Each of the 10 crystals of space group P3m1 in the table was calculated with PET-MAD-S 1.6 in UPET, and the table gives the resulting minimum optical phonon frequency and elastic constant C11.

| crystal | min. optical phonon at Γ (cm⁻¹) | C11 (GPa) |
|---|---|---|
| Ge2SnTe2Se | 45.66 | 74.09 |
| Cd2PCl | 36.84 | 68.09 |
| Zn3Te2Se | 43.15 | 88.73 |
| TiTa5Al2C4 | 49.93 | 292.30 |
| GaBSbN | 90.36 | 215.46 |
| HfTi2MoN4 | 115.28 | 508.44 |
| Ti2GeSnC2 | 64.02 | 163.27 |
| Mg3ZnHg2Te6 | 13.77 | 52.87 |
| TaNbMoP3 | 126.75 | 279.55 |
| AlCu2Ag | 42.33 | 212.14 |

The elastic constant C11 ranges from 52.87 GPa for Mg3ZnHg2Te6 to 508.44 GPa for HfTi2MoN4. On the whole, elastic constant C11 and minimum optical phonon frequency rise together in this table: where the elastic constant C11 is higher, the minimum optical phonon frequency is mostly higher too. A departure from this pattern is seen for TiTa5Al2C4 and GaBSbN. Their elastic constants C11 are 292.30 GPa and 215.46 GPa, so TiTa5Al2C4 has the higher elastic constant C11, but the minimum optical phonon frequencies are 49.93 cm⁻¹ and 90.36 cm⁻¹, so the minimum optical phonon frequency of TiTa5Al2C4 is lower. Likewise, AlCu2Ag has the higher elastic constant C11 when set against Ge2SnTe2Se, at 212.14 GPa versus 74.09 GPa, while its minimum optical phonon frequency, at 42.33 cm⁻¹, is lower than the 45.66 cm⁻¹ of Ge2SnTe2Se. Among the 3 crystals that contain titanium, the elastic constant C11 averages 321.34 GPa. For the remaining crystals, the average is 141.56 GPa.